Crystals that contain oxygen compared by Young's modulus, volume per atom, minimum optical phonon frequency and maximum zone-centre phonon frequency without LO shift

The following table gives calculated Young's modulus, volume per atom, minimum optical phonon frequency and maximum zone-centre phonon frequency without LO shift for 10 crystals that contain oxygen. The calculations used SevenNet-l3i5 and were carried out in SevenNet 0.13.0.

| crystal | Young's modulus (GPa) | volume per atom (Å³) | min. optical phonon at Γ (cm⁻¹) | max. phonon at Γ, no LO shift (cm⁻¹) |
|---|---|---|---|---|
| HfRuSn2O6 (C2/m) | 133.4 | 13.1 | −44.0 | 720 |
| VAlCd4O8 (P2/m) | 111.6 | 12.0 | −195.3 | 640 |
| HfGa2Cu2SnO8 (Imm2) | 75.4 | 11.9 | 56.3 | 685 |
| YTaO4 (Pmn2_1) | 52.1 | 22.4 | 21.6 | 932 |
| Nb3CrO8 (Immm) | 169.4 | 12.2 | 82.6 | 667 |
| GeSnO4 (Cmmm) | 256.6 | 11.2 | 122.5 | 751 |
| ZrNiO3 (R3c) | 167.9 | 11.7 | 145.8 | 694 |
| LaNbSi2O8 (I-4m2) | 142.7 | 12.1 | 85.0 | 1004 |
| YScTa2O8 (C2) | 156.8 | 12.0 | 99.6 | 792 |
| Sc6O (P-31m) | 113.0 | 20.3 | 123.0 | 443 |

Of the crystals listed, LaNbSi2O8 has the highest maximum zone-centre phonon frequency without LO shift (1004 cm⁻¹) and Sc6O has the lowest maximum zone-centre phonon frequency without LO shift (443 cm⁻¹). No clear trend links Young's modulus to maximum zone-centre phonon frequency without LO shift in this set of crystals. When reading the table, treat a negative phonon frequency as an imaginary frequency. This means the structure, as computed, is not stable in this form.